## Computed values of volume per atom, Debye temperature, bulk modulus and longitudinal speed of sound for crystals of space group C2

This table records the volume per atom, Debye temperature, bulk modulus and longitudinal speed of sound calculated for 11 crystals of space group C2. UPET was used with PET-OMat-S throughout.

<table>
<tr><th>crystal</th><th>volume per atom (Å³)</th><th>elastic Debye temperature (K)</th><th>bulk modulus (GPa)</th><th>longitudinal speed of sound (km/s)</th></tr>
<tr><td>Cs3RbGa4S8</td><td>32.479</td><td>141</td><td>13</td><td>2.563</td></tr>
<tr><td>Zn4Hg2Te4SeS</td><td>29.183</td><td>192</td><td>43</td><td>3.361</td></tr>
<tr><td>AlIn3Ag4Se8</td><td>28.024</td><td>182</td><td>45</td><td>3.494</td></tr>
<tr><td>Ga2Cu2Se3S</td><td>21.675</td><td>285</td><td>63</td><td>4.466</td></tr>
<tr><td>Al6Sb2AsP3</td><td>24.142</td><td>382</td><td>66</td><td>5.920</td></tr>
<tr><td>TiTaSi2Ge2</td><td>15.379</td><td>475</td><td>145</td><td>5.991</td></tr>
<tr><td>Al3Mo3SiGe2</td><td>14.939</td><td>514</td><td>162</td><td>6.617</td></tr>
<tr><td>Ta4As3P</td><td>17.187</td><td>373</td><td>181</td><td>5.154</td></tr>
<tr><td>Sc3Al2InN6</td><td>10.777</td><td>755</td><td>201</td><td>8.627</td></tr>
<tr><td>Ta3NbP4</td><td>15.989</td><td>445</td><td>202</td><td>5.982</td></tr>
<tr><td>VCoNi3Mo</td><td>11.806</td><td>454</td><td>214</td><td>6.061</td></tr>
</table>

No crystal in the table had a volume per atom above that of Cs3RbGa4S8, which was 32.479 Å³, or below that of Sc3Al2InN6, which was 10.777 Å³. Crystals with a larger volume per atom mostly had a lower longitudinal speed of sound. Al6Sb2AsP3 and Ga2Cu2Se3S went against this. With a volume per atom of 24.142 Å³, Al6Sb2AsP3 exceeded Ga2Cu2Se3S, at 21.675 Å³, yet the longitudinal speed of sound of Al6Sb2AsP3 was 5.920 km/s and thus higher than the 4.466 km/s of Ga2Cu2Se3S. The 3 crystals that contain sulfur had a mean volume per atom of 27.779 Å³, the others one of 17.280 Å³.